# A survey of density of states near the Fermi level and work function in films that contain ruthenium

The table below lists the calculated density of states near the Fermi level and work function of 9 films that contain ruthenium, obtained with r2SCAN in GPAW. The structures used here come from a prior relaxation with PBE.

| crystal | crystal structure | film | DOS within 0.2 eV of the Fermi level (states/eV per atom) | work function (eV) |
|---|---|---|---|---|
| NiRuSi4(100) | C2/m | 18.8 Å | 0.3 | 5.133 |
| Al10Cu3Ru2(101) | – | 10 Å, Ru at the surface | 0.4 | 4.680 |
| Ni2RuSi6(100) | I4/mmm | 7.8 Å | 0.4 | 4.845 |
| LaRuSi3(100) | I4mm | 8.5 Å | 0.4 | 3.970 |
| TaAlRu2(110) | P4/mmm | 8.8 Å | 0.5 | 4.723 |
| LiGa2Ru(110) | Heusler | 4.3 Å | 0.6 | 3.884 |
| AlCu2Ru2(001) | – | 7 Å, Cu at the surface | 1.0 | 4.722 |
| NiAgRu2(101) | – | 8 Å, Ag at the surface | 1.3 | 4.506 |
| NiRu(101) | – | 8 Å, Ni at the surface | 1.3 | 5.153 |

Knowing the density of states near the Fermi level of a crystal here tells us little about its work function. Taken as a group, the 3 crystals that contain silicon show a mean density of states near the Fermi level of 0.4 states/eV per atom. For the remaining crystals the mean is 0.8 states/eV per atom.